With revPBE in GPAW, we calculate the densities of states near the Fermi level of 7 crystals that contain carbon and list them below. The structures come from an earlier relaxation with PBE. We obtain the mean atomic mass from the formula alone, not from the calculations.

```
crystal      structure  DOS within 0.2 eV of the Fermi level (states/eV per atom)  mean atomic mass (u)
SiC          NiAs type                                                      0.117                  20.0
TiC           P6_3/mmc                                                      0.126                  29.9
TiC          rock salt                                                      0.148                  29.9
Ge3C             P-6m2                                                      0.247                  57.5
SnGeSiC           Pmm2                                                      0.365                  57.9
Sc2Cu3Ru3C2       P4mm                                                      0.424                  60.8
Co2SeC          Pmn2_1                                                      0.693                  52.2
```

On the whole, the crystals with the higher density of states near the Fermi level also have the higher mean atomic mass. Compare Co2SeC and SnGeSiC. The density of states near the Fermi level of Co2SeC is higher, 0.693 states/eV per atom against 0.365 states/eV per atom, but its mean atomic mass is lower: 52.2 u against 57.9 u. Of all entries, Co2SeC shows the highest density of states near the Fermi level (0.693 states/eV per atom), while SiC shows the lowest density of states near the Fermi level (0.117 states/eV per atom).